Using GPAW at the r2SCAN+D3(BJ) level, I obtained the band gaps for 8 crystals of four elements, as tabulated below. The geometries come from an earlier relaxation with PBEsol, not from the method used for the properties. I list the mean atomic mass for reference. It follows from the chemical formula rather than from the calculations.

| crystal | mean atomic mass (u) | band gap (eV) |
|---|---|---|
| In2SiGeO7 (Cm) | 40.2 | 3.169 |
| AlGaInP3 (P3m1) | 50.7 | 1.554 |
| Al3SbAsP (Cm) | 51.4 | 1.172 |
| K2GaInCl6 (Fm-3m) | 47.5 | 1.045 |
| AlGaInN3 (P3m1) | 42.3 | 0.837 |
| AlGaInAs3 (P3m1) | 72.7 | 0.654 |
| Ga2In4As5P (C2) | 83.7 | 0.381 |
| Si2GeSn2Pb (P3m1) | 95.6 | 0.000 |

Across the table, the band gap and the mean atomic mass broadly move in opposite directions. An exception: AlGaInP3 has a larger band gap than AlGaInN3 (1.554 eV against 0.837 eV), yet its mean atomic mass of 50.7 u is higher than the 42.3 u of AlGaInN3.